### Calculated band gaps of crystals with the rock-salt structure

Using VASP with RPBE+D4, we computed the band gaps for a set of 7 crystals with the rock-salt structure, listed in the table that follows. The mean atomic mass in the table is not a calculated result but follows directly from each formula.

```
crystal,mean atomic mass (u),band gap (eV)
SnTe,123.16,0.7
CdTe,120.00,0.0
PbS,119.63,0.5
SnSe,98.84,0.7
AgBr,93.89,0.8
CaSe,59.52,2.1
NaF,20.99,6.2
```

The mean atomic mass and the band gap pull in opposite directions. A higher mean atomic mass usually means a smaller band gap. Not every crystal fits, though. SnTe has a mean atomic mass of 123.16 u against 119.63 u for PbS, but its band gap, at 0.7 eV, is larger than the 0.5 eV of PbS. NaF stands out with the largest band gap in the table (6.2 eV), and CdTe has the smallest band gap (0.0 eV).